What you see in the table are the surface energy, density of states near the Fermi level, maximum atomic spin moment and mean nearest-neighbour distance of 11 films that contain iron, calculated with PBE using VASP 6.6.1.

```
crystal         crystal structure    film  surface energy (J/m²)  DOS within 0.2 eV of the Fermi level (states/eV per atom)  max. spin moment of an atom (μB)  mean nearest-neighbour distance (Å)
Fe2Co(001)                   Fmmm  18.1 Å                  2.469                                                      0.749                             2.702                                2.437
FeCoB(110)                   Fmmm   7.2 Å                  2.536                                                      0.763                             2.742                                2.034
FeSb2(010)                   Pnnm   9.8 Å                  0.894                                                      0.776                             2.015                                2.563
FePd(110)                  P4/mmm  15.3 Å                  1.782                                                      0.824                             3.123                                2.638
FeRh(110)               CsCl type  17.0 Å                  1.899                                                      0.951                             3.227                                2.578
Fe2Ni3(001)                  Immm  12.6 Å                  2.309                                                      0.977                             2.705                                2.463
FeCo(010)                    Cmme   4.0 Å                  2.201                                                      0.979                             2.743                                2.386
Fe4CoNi2(0001)               R-3m  17.2 Å                  2.088                                                      1.054                             3.002                                2.388
Fe2NiPt(110)                 Pmmm   4.3 Å                  1.839                                                      1.089                             2.872                                2.475
Fe2Ni(110)                 I4/mmm   5.3 Å                  2.350                                                      1.134                             2.896                                2.466
FeNi4(100)                   C2/m   3.6 Å                  2.280                                                      1.567                             2.876                                2.397
```

If you sort by surface energy, the mean nearest-neighbour distance tends to drop as you go along. It is a tendency, not a strict rule. Fe2Ni(110) and Fe4CoNi2(0001) go against the trend. Fe2Ni(110) has the higher surface energy of the two (2.350 J/m² versus 2.088 J/m²), but its mean nearest-neighbour distance of 2.466 Å is larger than the 2.388 Å we get for Fe4CoNi2(0001). Averaged over the 4 crystals that contain cobalt, the surface energy is 2.324 J/m². Over the remaining crystals it is 1.908 J/m².